Values of band gaps for 16 crystals that contain hafnium are given below. They were calculated with VASP 6.6.1 at the HSEsol level. Structures were taken from an earlier relaxation with PBE+D3(BJ). Mean atomic mass comes from the chemical formula, not from the calculations.

| crystal | mean atomic mass (u) | band gap (eV) |
|---|---|---|
| ZrHfCl8 (P2) | 55.3 | 4.87 |
| HfTiS4 (P2/m) | 59.1 | 0.74 |
| HfSeS (P2_1/m) | 96.5 | 1.13 |
| Zr3HfSe8 (P-3m1) | 90.3 | 0.62 |
| ZrHfI2N2 (R3m) | 91.9 | 1.55 |
| HfTiBr5Cl3 (P1) | 73.2 | 2.76 |
| HfPI (P3m1) | 112.1 | 2.15 |
| HfCl3 (P6_3/mcm) | 71.2 | 0.00 |
| ZrHfSe4 (P2/m) | 97.6 | 0.68 |
| ZrHfS4 (P2/m) | 66.3 | 1.40 |
| HfS2 (CdI2 type) | 80.9 | 1.55 |
| HfSe2 (CdI2 type) | 112.1 | 0.85 |
| HfSnSe2S2 (Pm) | 86.5 | 0.00 |
| HfI4 (P2/c) | 137.2 | 2.79 |
| HfCl4 (P2/c) | 64.1 | 5.16 |
| HfPtSe4 (P2/m) | 114.9 | 0.48 |

The band gap does not follow the mean atomic mass in any clear way in these data.